For 14 point defects in crystals that contain titanium, the table gives the distance to the site's neighbours and substitution energy as calculated with PBEsol in the unnamed code.

| crystal | crystal structure | defect | mean distance to neighbours (Å) | substitution energy (eV) |
|---|---|---|---|---|
| Ti4C3N | Pm-3m | F-doped, cell of 32 atoms | 2.289 | -0.881 |
| Ti3Co3SiGe2 | P-6 | As-doped, cell of 27 atoms | 2.513 | -0.549 |
| TiN | I4/mmm | F-doped, +0.75% biaxial strain in the (001) plane, cell of 32 atoms | 2.301 | -0.354 |
| TiAl3 | Cu3Au type | Zr-doped, cell of 32 atoms | 2.843 | -0.305 |
| ZrTiH2 | Pmmm | Hf-doped, cell of 32 atoms | 1.977 | -0.078 |
| TiCoMo | Ima2 | Ni-doped, cell of 24 atoms | 2.498 | -0.007 |
| TiSe | NiAs type | Hf-doped, cell of 36 atoms | 2.625 | 0.193 |
| Ti5Se4 | I4/m | Hf-doped, cell of 27 atoms | 2.705 | 0.333 |
| TiAl | C2/m | Nb-doped, cell of 36 atoms | 2.843 | 0.368 |
| TiCr2 | cubic Laves | V-doped, cell of 24 atoms | 2.823 | 0.375 |
| TiAu2 | I4/mmm | Ta-doped, cell of 27 atoms | 2.814 | 1.321 |
| TiSiO4 | C2 | Al-doped, cell of 36 atoms | 1.743 | 2.610 |
| TiO2 | Pnma | As-doped, cell of 24 atoms | 2.489 | 6.825 |
| SrTiO3 | I4/mcm | Rh-doped, cell of 40 atoms | 2.731 | 9.312 |

The distance to the site's neighbours does not follow the substitution energy in any clear way across these crystals.

The defect energies assume neutral defects and atoms exchanged with the pure elements.